Change in volume per atom and maximum gap near the Fermi level of point defects in crystals that contain cadmium

Each row is one of 8 point defects in crystals that contain cadmium, and the columns give its change in volume per atom and maximum gap near the Fermi level as calculated with PBE using GPAW 26.7.0.

| crystal | crystal structure | defect | change in volume (%) | max. gap near the Fermi level (eV) |
|---|---|---|---|---|
| ZnCd5Se5S | Pm | 10% Al | -0.571 | 0.55 |
| MgZnCdS3 | P3m1 | Hg-doped, cell of 36 atoms | 0.234 | 1.44 |
| RbCdF3 | cubic perovskite | Ba-doped, cell of 40 atoms | 1.530 | 3.06 |
| MgZn2CdS4 | R3m | Ga-doped, cell of 32 atoms | 1.461 | 1.24 |
| Cd2SeS | P-4m2 | As-doped, cell of 32 atoms | -0.122 | 0.49 |
| CsCdF3 | cubic perovskite | Hg-doped, cell of 40 atoms | 1.058 | 2.60 |
| CdSO4 | Pmn2_1 | Sb-doped, cell of 24 atoms | 5.998 | 3.12 |
| ZnCdSe2 | P3m1 | 6.25% As | -0.159 | 0.59 |

In most cases a crystal with a larger maximum gap near the Fermi level than another also has a larger change in volume per atom. An exception is ZnCd5Se5S with 10% Al: its maximum gap near the Fermi level is larger than that of As-doped Cd2SeS (0.55 eV against 0.49 eV), yet its change in volume per atom is smaller (-0.571 % against -0.122 %). Sb-doped CdSO4 has the largest change in volume per atom, 5.998 %, and ZnCd5Se5S with 10% Al the smallest, -0.571 %.